Below you'll find 15 crystals that contain tin with their minimum direct gap, electronic permittivity and formation energy. These are calculated values. The method was PBEsol, run in VASP.

```
crystal                minimum direct gap (eV)  electronic relative permittivity  formation energy (eV/atom)
TiPtSn (half-Heusler)                      1.5                            19.935                       -0.86
SnSiO3 (R-3)                               3.0                             4.611                       -2.27
SiGe2SnO8 (Cmmm)                           1.8                             4.239                       -1.99
SnSiO4 (P-6m2)                             2.8                             2.263                       -2.05
TiCd2SnO6 (R3)                             2.3                             5.424                       -1.92
SiSnC2 (R3m)                               2.1                             8.349                        0.39
K2SnAs2S6 (P-3)                            1.6                             6.305                       -0.63
HfSi2SnO8 (I-4m2)                          2.9                             3.975                       -2.76
HfSn3O8 (I-42m)                            1.9                             5.250                       -2.14
HfSnO4 (Cmmm)                              2.3                             4.523                       -2.70
TiSiSn2O8 (Cmm2)                           2.0                             5.008                       -2.31
Sr2HfSnO6 (I4/m)                           4.2                             4.263                       -2.94
Ca6SnO8 (Fm-3m)                            3.2                             3.629                       -2.84
Hf2SiSnO8 (I-4m2)                          3.5                             4.344                       -2.86
CaMoSnO6 (P312)                            2.2                             4.929                       -2.19
```

The electronic permittivity ranges from 2.263 for SnSiO4 to 19.935 for TiPtSn. Crystals with a higher formation energy mostly have a higher electronic permittivity as well. It is a tendency, not a strict rule. Compare SiGe2SnO8 with TiSiSn2O8. SiGe2SnO8 has the higher formation energy of the two, -1.99 eV/atom against -2.31 eV/atom. Its electronic permittivity is still lower, 4.239 against 5.008. SnSiO4 and HfSnO4 form a further exception. SnSiO4 has -2.05 eV/atom for its formation energy and HfSnO4 has -2.70 eV/atom, so the formation energy of SnSiO4 is higher. Even so, SnSiO4 has an electronic permittivity of 2.263, which is lower than the 4.523 of HfSnO4. The mean electronic permittivity is 4.372 for the 12 crystals that contain oxygen. It is 11.530 for all others.